**Crystals that contain oxygen: effective electron mass and band gap**

For 10 crystals that contain oxygen, the effective electron mass and band gap were computed at the AM05 level with SIESTA 5.4.2. The table gives the results. Before these calculations, all structures were relaxed with a different method, PBE. Calculations with AM05 usually underestimate band gaps relative to measurement.

| crystal | electron mass (mₑ) | band gap (eV) |
|---|---|---|
| LaScAl2O6 (R32) | 2.125 | 3.8 |
| LaLuO3 (P-3m1) | 1.681 | 3.1 |
| LaLuO3 (I4/mcm) | 0.915 | 2.3 |
| NbSbH2O6 (R-3) | 0.879 | 1.9 |
| ZrTiPb2O6 (P4/mmm) | 0.753 | 1.7 |
| Na2NbSbO6 (R-3) | 0.452 | 2.2 |
| SnPb2O4 (P4_2/mbc) | 0.315 | 1.9 |
| NiSnO3 (R-3) | 0.239 | 0.4 |
| SrAl2SnO6 (R32) | 0.237 | 0.6 |
| SiSn3O8 (Pmmm) | 0.176 | 0.5 |

Crystals with a larger band gap mostly have a larger effective electron mass as well. Na2NbSbO6 and NbSbH2O6 go against this tendency. Na2NbSbO6 has the larger band gap (2.2 eV against 1.9 eV), yet its effective electron mass, 0.452 mₑ, is smaller than that of NbSbH2O6, 0.879 mₑ. The 3 crystals that contain lanthanum have a mean band gap of 3.1 eV, the others one of 1.3 eV.